We calculated the volume per atom and formation energy of 16 crystals that contain arsenic. The method was TM, and the program was VASP 6.6.1.

```
crystal              volume per atom (Å³)  formation energy (eV/atom)
MgHgPb2As4 (I-4)                    29.24                        0.07
InAs (wurtzite)                     28.09                       -0.17
SrSiAs2 (I-42d)                     24.62                       -0.66
Ga3AuAs2Se2 (P-4m2)                 23.42                       -0.24
CaSiAs2 (I-42d)                     23.19                       -0.60
MgSiAs2 (I-42d)                     23.10                       -0.30
ZnGeAs2 (I-42d)                     22.22                       -0.10
Ac4AsPH4Br2 (C2/m)                  22.11                       -1.37
Al2GaAs2P (Imm2)                    21.73                       -0.40
Al2AsP (R3m)                        21.40                       -0.46
Ga2AsP (R3m)                        21.20                       -0.33
Cu3AsSe4 (P-43m)                    21.05                       -0.03
Al2SbAs (P4/mmm)                    20.39                        0.00
PtAs (NiAs type)                    17.44                       -0.21
Sc2AsO (R-3m)                       15.34                       -2.04
B2AsP (P-4m2)                       12.44                       -0.20
```

We see no clear link between the volume per atom and the formation energy in these data.